# Calculated effective hole mass, formation energy, density and effective electron mass for crystals that contain tellurium

The effective hole mass, formation energy, density and effective electron mass of 8 crystals that contain tellurium were computed in VASP at the rev-vdW-DF2 level and are listed here.

| crystal | structure | hole mass (mₑ) | formation energy (eV/atom) | density (g/cm³) | electron mass (mₑ) |
|---|---|---|---|---|---|
| Mo4Te3Se4S | Pm | 1.4 | -0.5439 | 7.007 | 0.59 |
| Mo4TeSe4S3 | P3m1 | 1.1 | -0.7357 | 6.386 | 0.61 |
| W2TeSe3 | P-3m1 | 1.1 | -0.4029 | 9.313 | 0.59 |
| Al8Te2Se3S3 | Cm | 0.6 | -0.7101 | 3.279 | 0.45 |
| Mg4SnTeSe4 | R3m | 0.6 | -1.0325 | 4.763 | 0.26 |
| Ge2Sn6Te2Se5S | Pm | 0.3 | -0.3594 | 5.843 | 0.22 |
| Bi4Sb2Te3Se4S2 | P-1 | 0.3 | -0.2772 | 6.878 | 0.13 |
| Ge4TeSe3 | P4mm | 0.1 | -0.1972 | 5.648 | 0.20 |

Ge4TeSe3 has the highest formation energy, -0.1972 eV/atom, while Mg4SnTeSe4 has the lowest, -1.0325 eV/atom. As the effective electron mass increases, the formation energy mostly decreases. The tendency fails for Mo4Te3Se4S and Mg4SnTeSe4. Although Mo4Te3Se4S has the larger effective electron mass, 0.59 mₑ against 0.26 mₑ, its formation energy of -0.5439 eV/atom is higher than the -1.0325 eV/atom of Mg4SnTeSe4.